### Crystals of space group C2 that contain oxygen: band gaps

I ran mBJ calculations in VASP 6.6.1 for 11 crystals of space group C2 that contain oxygen, and the table gives the resulting band gaps. Before these calculations, the structures were relaxed with a different method, PBE. Note that the mean atomic mass column comes from the chemical formula, not from the calculations. These results say nothing about whether all the crystals can be made, and a number of them are purely hypothetical.

```
crystal    band gap (eV)  mean atomic mass (u)
HfSi3O8             8.01                 32.56
HfSi2O6             7.76                 36.74
Hf2GeO6             7.05                 58.40
Si2GeO6             6.92                 24.98
AlGaN2O8            6.88                 21.06
LuScSi2O7           5.96                 35.28
TiSi2O6             4.92                 22.23
Li2TaNbO6           4.72                 38.37
Ti2GeO6             4.63                 29.37
GeSnO4              4.51                 42.56
Sb2AsPO10           3.73                 36.39
```

The largest band gap in the table belongs to HfSi3O8 (8.01 eV), and the smallest to Sb2AsPO10 (3.73 eV). I see no clear relation between the mean atomic mass and the band gap in this table. HfSi2O6 and Sb2AsPO10 have nearly the same mean atomic mass (36.74 u and 36.39 u), but clearly different band gaps (7.76 eV and 3.73 eV). Of the crystals listed, 3 contain hafnium. Their mean band gap is 7.61 eV, while the others have a mean of 5.28 eV.